Gathered in the table are 20 films that contain phosphorus, together with their ionisation energy and band gap as calculated with VASP using PBEsol.

```
crystal,crystal structure,film,ionisation energy (eV),band gap (eV)
GaAlP2(110),I-42d,5.8 Å,5.56,0.39
Al2Ga2InP5(100),Imm2,3.9 Å,5.47,1.70
Al2Ga3AsP4(010),Cm,5.8 Å,5.44,0.32
Al6As5P(010),Cm,12.0 Å,5.41,0.94
In4AsP2N(11-20),R3m,4.0 Å,5.41,1.61
Mg2Be4P3N(010),Cm,3.5 Å,5.37,2.35
Al2GaAs2P(11-20),P3m1,5.9 Å,5.37,0.28
AlGa2AsP2(100),I-4m2,5.9 Å,5.29,0.19
AlIn4Sb2P3(010),Cm,4.3 Å,5.27,1.47
AlGa2As2P(100),I-4m2,5.9 Å,5.22,0.18
GaIn4As4P(11-20),R3m,4.2 Å,5.21,1.55
Al4SbAsP2(11-20),R3m,8.0 Å,5.20,0.83
AlIn2As2P(010),Imm2,6.2 Å,5.06,0.45
Al2B2PN3(010),Cm,4.0 Å,5.04,0.57
Al2PN(11-20),R3m,8.7 Å,4.99,0.61
AlInSbP(11-20),R3m,8.4 Å,4.97,0.87
Ga3In2As4P(100),I-4m2,6.1 Å,4.92,0.17
Ga2InAs2P(100),I-4m2,8.1 Å,4.91,0.82
NaLi5P2(11-20),P3m1,6.5 Å,3.44,0.94
Ca4P2O(100),I4/mmm,11.1 Å,2.92,0.19
```

The largest band gap in the set belongs to Mg2Be4P3N(010) (2.35 eV), and the smallest to Ga3In2As4P(100) (0.17 eV). Across the table, the ionisation energy and the band gap appear largely unrelated. The 4 crystals that contain nitrogen have a mean band gap of 1.29 eV, compared with 0.71 eV for the remainder.